The table below gives the density, net spin moment per atom, formation energy and volume per atom of 11 crystals of space group C2/m, as calculated with PBEsol in VASP.

```
crystal,density (g/cm³),net moment per atom (μB),formation energy (eV/atom),volume per atom (Å³)
FeNi,8.8,1.6,0.006,10.805
FeCo3Ni3Pt,11.2,1.2,-0.030,11.174
Co3Pd2,10.6,1.2,0.075,12.235
Ni6Pt,11.6,0.6,-0.009,11.165
FeNiRu2,10.8,0.5,0.149,12.139
NbV3Se8,6.3,0.3,-0.650,19.140
LiNiO2,4.9,0.2,-1.358,8.269
CrAs4H12ICl2,2.4,0.1,-0.119,19.105
HfTi2VO8,5.9,0.1,-3.056,10.655
ZrTi2NbO8,5.0,0.0,-3.095,11.290
FeCuO2,5.8,0.0,-0.940,10.923
```

Taken as a whole, the table shows a higher density for crystals whose net spin moment per atom is larger. An exception is found in FeNi and Ni6Pt. The net spin moment per atom of FeNi is larger (1.6 μB against 0.6 μB), but its density, at 8.8 g/cm³, is lower than that of Ni6Pt, at 11.6 g/cm³.